### Table of outward shift of the neighbours and maximum shift of a host atom for zirconium vacancies

Below are calculated outward shift of the neighbours and maximum shift of a host atom for 7 zirconium vacancies. Method: MACE-MPA-0+D3(BJ), program: MACE.

```json
[
  {"crystal": "ZrTi3O8", "crystal structure": "Pmm2", "defect": "Zr vacancy, cell of 47 atoms", "mean outward shift of neighbours (Å)": 0.3, "max. shift of a host atom (Å)": 1.0},
  {"crystal": "Sr2ZrTiO6", "crystal structure": "I4/m", "defect": "Zr vacancy, cell of 39 atoms", "mean outward shift of neighbours (Å)": 0.0, "max. shift of a host atom (Å)": 0.6},
  {"crystal": "ZrTiO4", "crystal structure": "I-4m2", "defect": "Zr vacancy, +1.6% biaxial strain in the (001) plane, cell of 29 atoms", "mean outward shift of neighbours (Å)": 0.1, "max. shift of a host atom (Å)": 0.3},
  {"crystal": "ZrHfTeO3", "crystal structure": "–", "defect": "Zr vacancy, sheet, cell of 23 atoms", "mean outward shift of neighbours (Å)": 0.1, "max. shift of a host atom (Å)": 0.3},
  {"crystal": "ZrHfO4", "crystal structure": "P-4m2", "defect": "Zr vacancy, cell of 23 atoms", "mean outward shift of neighbours (Å)": 0.2, "max. shift of a host atom (Å)": 0.2},
  {"crystal": "ZrHfN2Cl2", "crystal structure": "R3m", "defect": "Zr vacancy, cell of 23 atoms", "mean outward shift of neighbours (Å)": 0.1, "max. shift of a host atom (Å)": 0.2},
  {"crystal": "ZrSO", "crystal structure": "P4/nmm", "defect": "Zr vacancy, cell of 47 atoms", "mean outward shift of neighbours (Å)": 0.1, "max. shift of a host atom (Å)": 0.1}
]
```

Sorting by outward shift of the neighbours tells little about maximum shift of a host atom. The two look unrelated in this set. The 3 crystals that contain titanium have a mean maximum shift of a host atom of 0.6 Å, the others one of 0.2 Å.